So far, 16 crystals of space group Cmcm have been calculated with PBE+U in VASP 6.6.1, and their band gap on the k-point mesh and maximum atomic spin moment are listed in the table. A gap below 0.1 eV counts as zero.

```
crystal      gap on the k-point mesh (eV)  max. spin moment of an atom (μB)
KHfFeF7                              4.31                               3.8
K3VNiO4                              1.98                               0.0
Rb2EuTa2O7                           0.35                               6.7
GdGa2NiHg2                           0.00                               6.9
LiVGeO4                              2.35                               1.9
CsHfNiF7                             4.99                               1.9
EuCd4Ni                              0.00                               6.8
Na4CoSbO5                            0.00                               2.7
RbVAgO3                              1.58                               1.1
Sr2Gd2Pd5P5                          0.00                               6.9
LiVAsO4                              1.10                               2.7
BaLaCrO4                             2.57                               2.9
KNaMnO3                              1.16                               3.0
ZrCo2O5                              1.17                               3.1
BaMn2O4                              0.00                               4.0
Li2LaGdSi3                           0.00                               6.9
```

Taking the 3 crystals that contain gadolinium separately, their mean maximum atomic spin moment is 6.9 μB, and that of the others 3.1 μB. Looking across the table, maximum atomic spin moment tends to fall as band gap on the k-point mesh rises, although the trend is not strict. For KHfFeF7 and Na4CoSbO5, things go the other way: KHfFeF7 leads in band gap on the k-point mesh with 4.31 eV against 0.00 eV, but its maximum atomic spin moment is larger, at 3.8 μB compared with 2.7 μB. BaLaCrO4 and RbVAgO3 also go against the tendency. Although the band gap on the k-point mesh of BaLaCrO4 is larger (2.57 eV against 1.58 eV), its maximum atomic spin moment of 2.9 μB is larger than the 1.1 μB found for RbVAgO3.